# Crystals that contain mercury: Young's modulus, mean nearest-neighbour distance and Poisson's ratio

For 7 crystals that contain mercury, PBEsol calculations in GPAW yield the Young's modulus, mean nearest-neighbour distance and Poisson's ratio shown in the table. Unlike the other columns, the mean atomic mass follows from the formula rather than from the calculations.

```
crystal,structure,Young's modulus (GPa),mean atomic mass (u),mean nearest-neighbour distance (Å),Poisson's ratio
MgCdHgS3,P3m1,46,72.25,2.489,0.372
ZrHgS3,R-3c,73,77.60,2.490,0.361
ZnHgS2,P6_3mc,60,82.52,2.378,0.350
NaLiHgTe2,P-4m2,31,97.14,2.895,0.330
Cd3HgTe3S,Pm,37,119.08,2.663,0.361
HgCdTe2,P-4m2,38,142.05,2.807,0.348
HgTe,P3_221,40,164.09,2.744,0.296
```

Crystals with a higher mean atomic mass mostly have a lower Poisson's ratio. Cd3HgTe3S and ZnHgS2 go the other way. Cd3HgTe3S has the higher mean atomic mass, 119.08 u against 82.52 u, and still its Poisson's ratio is higher, 0.361 against 0.350.